This table holds calculated effective hole mass, effective electron mass and band gap for 7 crystals of four elements. The method is PBEsol, and the program is GPAW. Before these calculations, the structures had been relaxed with HSE06. The column with the mean atomic mass needs no calculation. The formula fixes it.

| crystal | structure | mean atomic mass (u) | hole mass (mₑ) | electron mass (mₑ) | band gap (eV) |
|---|---|---|---|---|---|
| GaBiSO6 | P312 | 45 | 0.6 | 0.676 | 2.40 |
| GaBiTeO6 | P312 | 56 | 0.6 | 0.445 | 2.29 |
| GaBiSeO6 | P312 | 50 | 0.6 | 0.749 | 1.80 |
| GaWBiO6 | P312 | 62 | 0.5 | 0.631 | 1.50 |
| In6Te2SeS12 | I4/m | 67 | 1.7 | 0.297 | 1.37 |
| In6TeSe2S12 | I4/m | 65 | 1.6 | 0.285 | 1.33 |
| SrMnTeO6 | P312 | 41 | 3.6 | 0.991 | 1.18 |

Crystals with a larger effective electron mass mostly have a lower mean atomic mass. GaBiSeO6 and GaBiSO6 go against this. GaBiSeO6 has the larger effective electron mass, 0.749 mₑ to 0.676 mₑ, while its mean atomic mass of 50 u is higher than the 45 u of GaBiSO6. Of the crystals here, 3 contain sulfur. The effective electron mass averages 0.419 mₑ among them and 0.704 mₑ among the rest.

PBEsol usually gives band gaps smaller than the measured values.